We ran PBEsol+U calculations in SIESTA 5.4.2 on 13 crystals of three elements, and what you see in the table are the resulting density and effective hole mass. The mean atomic mass is set by the formula alone, and the calculations don't enter into it.

```
crystal  structure  density (g/cm³)  hole mass (mₑ)  mean atomic mass (u)
Li6ZnO4   P4_2/nmc             2.85            1.74                    16
Ta2MoO8       Cmm2             6.41            2.29                    53
MgTiO3         R3m             3.42            1.45                    24
Nb2MoO8       Cmm2             4.44            2.26                    37
CuInS2    P6_3/mmc             4.45            0.68                    61
NaReO4      I4_1/a             5.56            2.87                    46
Li6HgO4   P4_2/nmc             4.53            1.97                    28
Li6CoO4   P4_2/nmc             2.73            2.87                    15
TaNbO5      Pmn2_1             6.06            2.16                    51
TiSiO4        Cmmm             4.20            1.62                    23
Li6CdO4   P4_2/nmc             3.29            1.65                    20
TaVO5       Pmn2_1             5.72            2.24                    45
CaCo2S4     spinel             3.72            2.34                    41
```

If you try to match density against effective hole mass, nothing systematic comes out here. Now follow one series down a group of the periodic table: Li6ZnO4 1.74 mₑ, Li6CdO4 1.65 mₑ, Li6HgO4 1.97 mₑ. Here the effective hole mass doesn't move in one direction all the way. If you look at CuInS2 and Li6HgO4, the density is close, 4.45 g/cm³ versus 4.53 g/cm³, but the effective hole mass is 0.68 mₑ versus 1.97 mₑ, which is a clear difference.